The table lists the density of states near the Fermi level and work function of 7 films with (001) faces, calculated with WC in GPAW 26.7.0. All structures had been relaxed with PBE before these calculations.

```
crystal     crystal structure    film  DOS within 0.2 eV of the Fermi level (states/eV per atom)  work function (eV)
Mo(001)                   bcc   4.7 Å                                                      2.253               4.105
Fe(001)                   bcc  14.2 Å                                                      1.191               3.956
TiAl4(001)               Immm  21.1 Å                                                      0.764               4.621
CaAg(001)                Cmcm   7.0 Å                                                      0.556               3.277
WSi2(001)              I4/mmm  11.7 Å                                                      0.525               4.530
Al5Cd(001)               P2/m  21.6 Å                                                      0.435               4.040
ZrC(001)            rock salt  11.8 Å                                                      0.174               4.158
```

The density of states near the Fermi level and the work function show no evident connection here.